# Crystals of space group C2/m: minimum direct gap and effective electron mass

We calculate the minimum direct gap and effective electron mass of 9 crystals of space group C2/m with PBEsol, using SIESTA, and collect the results in the table below. A relaxation with r2SCAN provides the crystal structures used here.

```json
[
  {"crystal": "La2YAlO6", "minimum direct gap (eV)": 4.138, "electron mass (mₑ)": 1.15},
  {"crystal": "La2LuAlO6", "minimum direct gap (eV)": 3.851, "electron mass (mₑ)": 1.04},
  {"crystal": "Y4SiO8", "minimum direct gap (eV)": 3.473, "electron mass (mₑ)": 0.55},
  {"crystal": "MgZn4O5", "minimum direct gap (eV)": 1.854, "electron mass (mₑ)": 0.22},
  {"crystal": "Sc2AlIn3N6", "minimum direct gap (eV)": 1.985, "electron mass (mₑ)": 0.21},
  {"crystal": "YGa4N5", "minimum direct gap (eV)": 1.561, "electron mass (mₑ)": 0.15},
  {"crystal": "YAl4N5", "minimum direct gap (eV)": 2.194, "electron mass (mₑ)": 0.51},
  {"crystal": "YIn4N5", "minimum direct gap (eV)": 0.509, "electron mass (mₑ)": 0.08},
  {"crystal": "CdSn2O3", "minimum direct gap (eV)": 1.635, "electron mass (mₑ)": 0.43}
]
```

The effective electron mass and the minimum direct gap follow a common tendency, with a larger effective electron mass generally going with a larger minimum direct gap. CdSn2O3 departs from this trend: its effective electron mass is larger than that of Sc2AlIn3N6 (0.43 mₑ against 0.21 mₑ), yet its minimum direct gap is smaller (1.635 eV against 1.985 eV). Along YAl4N5 2.194 eV, YGa4N5 1.561 eV, YIn4N5 0.509 eV, one element descends its group and the minimum direct gap falls with each step. With 4.138 eV, La2YAlO6 tops the table in minimum direct gap, and YIn4N5 comes last with 0.509 eV.